Using UPET with PET-MAD-S 1.6, we computed the defect formation energy, outward shift of the neighbours and maximum shift of a host atom of 7 point defects in crystals that contain aluminium, and the table reports the results.

| crystal | crystal structure | defect | defect formation energy (eV) | mean outward shift of neighbours (Å) | max. shift of a host atom (Å) |
|---|---|---|---|---|---|
| Al6Ag | C2/m | Ag-on-Al antisite (next to 3 Ag and 9 Al), cell of 28 atoms | -0.098 | 0.01 | 0.0 |
| Al2Cu | I4/mcm | Al-on-Cu antisite, cell of 24 atoms | 0.399 | 0.06 | 0.1 |
| GaAlSb2 | Cm | Al-on-Sb antisite (next to 1 Al and 3 Ga), −1% biaxial strain in the (11-20) plane, cell of 32 atoms | 1.921 | -0.15 | 0.2 |
| GaAl3As4 | P2/m | Al vacancy (site 1 of 3), cell of 31 atoms | 1.281 | 0.03 | 0.6 |
| InAlSb2 | P-4m2 | Sb vacancy, cell of 31 atoms | 2.806 | 0.00 | 0.7 |
| Al2BiSb | P-4m2 | Bi vacancy, cell of 31 atoms | 3.176 | -0.53 | 0.8 |
| Al2GaAs2N | Imm2 | Ga vacancy, cell of 29 atoms | 2.700 | 0.46 | 0.9 |

Crystals with a larger maximum shift of a host atom tend to have a higher defect formation energy as well, although the trend is not strict. The Al vacancy in GaAl3As4 runs against this trend. Its maximum shift of a host atom is larger than that of the Al-on-Sb antisite in GaAlSb2 (0.6 Å against 0.2 Å), yet its defect formation energy is lower (1.281 eV against 1.921 eV). The values of the maximum shift of a host atom span a range between the Ag-on-Al antisite in Al6Ag, at 0.0 Å, and the Ga vacancy in Al2GaAs2N, at 0.9 Å.

The defects are neutral, and their energies are given for atoms exchanged with the pure elements.